Density and volume per atom across crystals that contain boron

The table lists 11 crystals that contain boron with their density and volume per atom. All values come from PBEsol calculations run in VASP.

| crystal | structure | density (g/cm³) | volume per atom (Å³) |
|---|---|---|---|
| B4AsP2N | Amm2 | 3.78 | 10.65 |
| Al3B2As5 | R3m | 4.15 | 19.09 |
| Al2B2SbN3 | P3m1 | 4.48 | 11.08 |
| CrB3 | R-3m | 4.51 | 7.77 |
| B4Sb3As | P-43m | 5.97 | 16.80 |
| LaLuB4C4 | P4/m | 6.42 | 10.48 |
| Ga2MoB2 | Imm2 | 6.95 | 12.28 |
| Fe5CoNi2B8 | Pm | 7.32 | 7.68 |
| V5PbB2 | I4/mcm | 7.93 | 12.65 |
| AlWB3 | Cm | 7.94 | 10.18 |
| TlPd6BBi | P-6 | 12.47 | 15.72 |

Al3B2As5 has the largest volume per atom here, 19.09 Å³. Fe5CoNi2B8 has the smallest, 7.68 Å³. For these crystals, the volume per atom and the density show no clear link.

The density follows from two numbers. One is the mean atomic mass, in u. The other is the volume per atom, in Å³. Their ratio times 1.6605 gives g/cm³. Group the crystals. The 3 that contain arsenic have a mean volume per atom of 15.51 Å³. The remaining ones have a mean of 10.98 Å³.